Table of crystals that contain sulfur with computed bulk modulus, Young's modulus and mean nearest-neighbour distance

For 9 crystals that contain sulfur, we calculated bulk modulus, Young's modulus and mean nearest-neighbour distance with PET-OMAD-S+D3(BJ) as implemented in UPET 0.3.1, and the results are collected below.

| crystal | structure | bulk modulus (GPa) | Young's modulus (GPa) | mean nearest-neighbour distance (Å) |
|---|---|---|---|---|
| BaHfS3 | P4mm | 83.67 | 120.76 | 2.6494 |
| Mg5Te2Se2S | Imm2 | 45.62 | 30.72 | 2.5609 |
| Cd6TeSe3S2 | P3m1 | 56.03 | 38.49 | 2.5712 |
| WMoTeSe2S | Pm | 68.62 | 109.81 | 2.4979 |
| Zn2Cd2TeS3 | P3m1 | 62.01 | 49.82 | 2.4113 |
| Zn6TeSe3S2 | P3m1 | 68.17 | 74.28 | 2.3745 |
| Mo4Te5S3 | Pm | 67.30 | 105.21 | 2.5108 |
| MgZnCd2S4 | Cm | 66.22 | 51.09 | 2.3822 |
| Zn6Te2Se3S | C2 | 64.10 | 70.44 | 2.3966 |

The bulk modulus and the Young's modulus move in the same direction for most of these crystals, with a higher bulk modulus generally meaning a higher Young's modulus. The tendency does not hold for Zn6TeSe3S2 and Mo4Te5S3. The bulk modulus is 68.17 GPa for Zn6TeSe3S2 and 67.30 GPa for Mo4Te5S3, while the Young's modulus is 74.28 GPa and 105.21 GPa respectively, so the Young's modulus of Zn6TeSe3S2 is lower. The highest Young's modulus in the table belongs to BaHfS3 (120.76 GPa), the lowest to Mg5Te2Se2S (30.72 GPa).